### Calculated effective hole mass and effective electron mass of crystals that contain phosphorus

The values of effective hole mass and effective electron mass in this table are calculated, not measured. They come from PBEsol+D3 runs in SIESTA 5.4.2 for 11 crystals that contain phosphorus. The crystal structures had been relaxed with PBE before these calculations. The mean atomic mass is not a calculated result. It follows from the formula.

```
crystal	structure	hole mass (mₑ)	electron mass (mₑ)	mean atomic mass (u)
Al2In4As5P	P1	0.082	0.032	77
AlIn2As2P	P3m1	0.087	0.036	73
AlGa2AsP2	P3m1	0.179	0.101	51
AlGa3P4	Amm2	0.223	0.266	45
Al3Ga2As2P3	R3m	0.232	0.354	46
Al2Ga2P3N	Cm	0.299	0.199	38
AlB5P5N	P31m	0.384	0.331	21
B6P5N	P31m	0.386	0.336	19
Al2B4P5N	Cm	0.392	0.382	22
Al6P5N	P31m	0.421	0.381	28
Al4B2P5N	P1	0.426	0.470	25
```

Sorting by effective electron mass roughly sorts by effective hole mass in the same direction. The match is not exact. Al3Ga2As2P3 has a larger effective electron mass than AlB5P5N, at 0.354 mₑ against 0.331 mₑ. Yet its effective hole mass is smaller, at 0.232 mₑ against 0.384 mₑ. Averaged over the 4 crystals that contain arsenic, the effective electron mass is 0.131 mₑ. Averaged over all others, it is 0.338 mₑ.